## Results for crystals of space group P-3m1 (minimum optical phonon frequency, bulk modulus and median optical transition energy)

The table lists 6 crystals of space group P-3m1 with their minimum optical phonon frequency, bulk modulus and median optical transition energy. Every value comes from my PBEsol calculations in VASP.

| crystal | min. optical phonon at Γ (cm⁻¹) | bulk modulus (GPa) | median optical transition energy (eV) |
|---|---|---|---|
| Mg4ZnSnO6 | −63 | 149.8 | 3.54 |
| Y2Se3 | 76 | 60.6 | 4.26 |
| CaAg2S2 | 79 | 70.8 | 4.84 |
| LaScAl2O6 | 107 | 176.6 | 8.72 |
| Mg4ZnCdO6 | 73 | 160.5 | 9.03 |
| LaYAl2O6 | 101 | 168.5 | 9.58 |

The spread in median optical transition energy is set by LaYAl2O6, at 9.58 eV, and Mg4ZnSnO6, at 3.54 eV. As far as I can see, median optical transition energy and bulk modulus tend to rise together here. An exception I noticed is Y2Se3: its median optical transition energy of 4.26 eV is above the 3.54 eV of Mg4ZnSnO6, but its bulk modulus, 60.6 GPa, is lower than the 149.8 GPa I get for Mg4ZnSnO6. A quick word on the phonon frequencies in the table: where a value is negative, it stands for an imaginary frequency, and that tells us the structure isn't stable as it stands.